### Crystals of space group I4/mmm: Fermi velocity and density of states near the Fermi level

This file holds Fermi velocity and density of states near the Fermi level for 9 crystals of space group I4/mmm. The values come from LDA (VWN) calculations run in FLEUR MaX-R8.1. Before these calculations, all structures had been relaxed with PBE+D3(BJ). Mean atomic mass comes from the chemical formula, not from the calculations.

```
crystal	mean Fermi velocity (×10⁵ m/s)	mean atomic mass (u)	DOS within 0.2 eV of the Fermi level (states/eV per atom)
WGe2	4.709	109.7	0.29
PdBi2	8.920	174.8	0.40
WN	3.832	98.9	0.40
PdAs2	7.888	85.4	0.41
LaI2	4.190	130.9	0.42
MoN	4.765	55.0	0.47
WP2	6.763	81.9	0.56
CrN	3.251	33.0	0.61
TiN	3.629	30.9	0.65
```

TiN has the highest density of states near the Fermi level in the table, 0.65 states/eV per atom. WGe2 has the lowest density of states near the Fermi level, 0.29 states/eV per atom. In most cases, the mean atomic mass is lower where the density of states near the Fermi level is higher. This is a tendency, not a rule. One exception is LaI2. It has a higher density of states near the Fermi level than WN (0.42 states/eV per atom against 0.40 states/eV per atom), but its mean atomic mass is higher (130.9 u against 98.9 u). Series with one element going down a group: CrN 0.61 states/eV per atom, MoN 0.47 states/eV per atom, WN 0.40 states/eV per atom. Each step gives a lower value of density of states near the Fermi level. Mean density of states near the Fermi level: 0.53 states/eV per atom for the 4 crystals that contain nitrogen, 0.42 states/eV per atom for the others.